# Crystals of space group I4/mmm: density, bulk modulus and volume per atom

This table holds calculated density, bulk modulus and volume per atom for 11 crystals of space group I4/mmm. The method is PBEsol, and the program is VASP.

| crystal | density (g/cm³) | bulk modulus (GPa) | volume per atom (Å³) |
|---|---|---|---|
| Ta3Mo2 | 14.7 | 238 | 16.6 |
| V2Sn | 7.9 | 162 | 15.4 |
| YNi2P2 | 6.5 | 162 | 13.6 |
| Pa | 16.3 | 109 | 23.6 |
| KCuO | 3.4 | 34 | 19.4 |
| K2ZnH4 | 2.5 | 25 | 14.0 |
| FeSiGe | 6.6 | 164 | 13.1 |
| Cu2Ir | 14.2 | 223 | 12.4 |
| HfPd2 | 13.2 | 181 | 16.4 |
| CsAuI3 | 6.0 | 15 | 39.6 |
| FeCo4 | 9.2 | 224 | 10.5 |

The density ranges from 2.5 g/cm³ for K2ZnH4 up to 16.3 g/cm³ for Pa. Crystals with a higher bulk modulus mostly have a higher density too. Compare FeCo4 and Pa. The bulk modulus of FeCo4 is higher, 224 GPa against 109 GPa, but its density is lower: 9.2 g/cm³ against 16.3 g/cm³.